## Vanadium-doped crystals: calculated distance to the site's neighbours and change in volume per atom

For 16 vanadium-doped crystals, the distance to the site's neighbours and change in volume per atom were calculated with r2SCAN using VASP 6.6.1, and the results are given below.

\begin{tabular}{lrrrr}
\hline
crystal & crystal structure & defect & mean distance to neighbours (Å) & change in volume (\%) \\
\hline
MgMoO4 & P2/c & V-doped, cell of 24 atoms & 1.790 & -1.19 \\
ZrHf3O8 & I-42m & V-doped, cell of 24 atoms & 1.843 & -0.36 \\
TiSiC2 & P6\_3mc & V-doped, cell of 32 atoms & 1.936 & -0.91 \\
TiPN3 & Amm2 & V-doped, cell of 30 atoms & 1.941 & -0.56 \\
WSiC2 & P3m1 & V-doped, cell of 32 atoms & 1.961 & -0.63 \\
Zr4Ti4N5 & P-4m2 & V-doped, cell of 26 atoms & 2.192 & -0.16 \\
Ta3WN4 & P-6m2 & V-doped, cell of 32 atoms & 2.199 & -1.14 \\
TaNb3C4 & Pm-3m & V-doped, cell of 32 atoms & 2.210 & -0.98 \\
Cu2HgSnS4 & I-42m & V-doped, cell of 32 atoms & 2.255 & -1.95 \\
Cu2ZnSnS4 & I-4 & V-doped, cell of 32 atoms & 2.279 & -1.79 \\
ZnSnP2 & I-42d & V-doped, cell of 32 atoms & 2.339 & -1.47 \\
HfTiS4 & Cmmm & V-doped, cell of 24 atoms & 2.385 & -2.86 \\
ZrB2 & P6/mmm & V-doped, cell of 24 atoms & 2.485 & -2.73 \\
ZnCd3Se4 & P-43m & V-doped, cell of 32 atoms & 2.516 & 0.79 \\
WSi2 & P6\_222 & V-doped, cell of 27 atoms & 2.580 & -0.69 \\
MoSi2 & P6\_222 & V-doped, cell of 27 atoms & 2.580 & -0.66 \\
\hline
\end{tabular}

Across the table, knowing the change in volume per atom of a crystal says little about its distance to the site's neighbours.